The Poisson's ratio, bulk modulus and elastic constant C44 of crystals that contain zirconium

What follows is a table of 10 crystals that contain zirconium. The Poisson's ratio, bulk modulus and elastic constant C44 given for each were calculated in SevenNet with SevenNet-0.

```
crystal        structure  Poisson's ratio  bulk modulus (GPa)  C44 (GPa)
ZrV2         cubic Laves           0.4917                 138        1.2
Lu3ZrS4            Pm-3m           0.4242                 122        4.2
ZrTaSe2            P-6m2           0.3401                  80       14.4
Zr2V               P-6m2           0.4048                  99       17.0
Sr2ZrSnO6           P4mm           0.3231                 139       27.4
ZrTiMoN3            I4mm           0.3687                 238       31.3
Mg2ZrTiO6         P4/mmm           0.3484                 175       37.0
Zr3Co3Si2Ge        P-62m           0.3445                 156       74.8
Zr4Hf2B5C           P3m1           0.2694                 164      130.2
Zr3HfO8             R-3m           0.3158                 229      134.0
```

The Poisson's ratio spans a range from 0.2694 for Zr4Hf2B5C up to 0.4917 for ZrV2. As a broad tendency, the crystals with the higher Poisson's ratio are those with the lower elastic constant C44, but the tendency admits exceptions. ZrTiMoN3 is an exception: its Poisson's ratio is higher than that of ZrTaSe2 (0.3687 against 0.3401), yet its elastic constant C44 is higher, 31.3 GPa against 14.4 GPa. The Poisson's ratio of ZrTaSe2 (0.3401) is close to that of Zr3Co3Si2Ge (0.3445). Their elastic constant C44, however, differs clearly, 14.4 GPa against 74.8 GPa. Calculations of this kind do not show whether all of these crystals can be made, and some of them exist only on paper.